# Refractive index, minimum optical phonon frequency and minimum direct gap for a set of crystals that contain germanium

We calculated the refractive index, minimum optical phonon frequency and minimum direct gap for 16 crystals that contain germanium using PBEsol in VASP, and the results are gathered in the table.

| crystal | long-wavelength refractive index | min. optical phonon at Γ (cm⁻¹) | minimum direct gap (eV) |
|---|---|---|---|
| PbGeO3 (C2/m) | 2.533 | 49.76 | 1.456 |
| HfGe5N8 (I-4) | 2.490 | 31.68 | 1.470 |
| TiPdGe (half-Heusler) | 4.646 | 207.30 | 1.519 |
| GeO2 (P4_2/mnm) | 2.099 | 150.71 | 1.561 |
| SiGe3O8 (Cmmm) | 2.032 | 167.51 | 2.227 |
| TiGeO3 (Amm2) | 2.615 | -175.35 | 2.285 |
| Mg2TiGeO6 (C2/m) | 2.199 | -90.71 | 2.419 |
| GeC (wurtzite) | 2.821 | 149.32 | 2.905 |
| SiGe2SnO8 (C2) | 1.718 | 73.32 | 2.906 |
| MgGeO3 (R32) | 1.951 | 210.08 | 3.076 |
| Si2GeSnO8 (P1) | 1.652 | 71.86 | 3.161 |
| Zr2GeSnO8 (I-4) | 2.258 | 50.00 | 3.571 |
| Mg2SiGeN4 (Pc) | 2.160 | 168.58 | 3.578 |
| GeF2 (fluorite) | 1.971 | -104.24 | 4.034 |
| SiGeO4 (I-4m2) | 1.900 | 256.81 | 4.133 |
| TiGeO4 (F-43m) | 1.626 | -55.28 | 4.452 |

The highest refractive index in the table belongs to TiPdGe, at 4.646. At the other end, TiGeO4 has the lowest refractive index, at 1.626. There is a general tendency for a larger minimum direct gap to go with a lower refractive index. Do not expect it to hold for every pair.

GeC runs against this trend. Its minimum direct gap is larger than that of GeO2 (2.905 eV against 1.561 eV), yet its refractive index is higher (2.821 against 2.099). The same kind of exception appears for Zr2GeSnO8 and SiGe3O8. The minimum direct gap of Zr2GeSnO8 is larger (3.571 eV against 2.227 eV for SiGe3O8), and still its refractive index is higher, with 2.258 compared with 2.032. Among these crystals, 11 contain oxygen. Their mean refractive index is 2.053, while the rest have a mean refractive index of 2.818.

In the phonon table, a negative frequency stands for an imaginary one. An imaginary frequency means the structure is not stable in this form. These results do not show that every listed crystal can be made. Several may exist only on paper.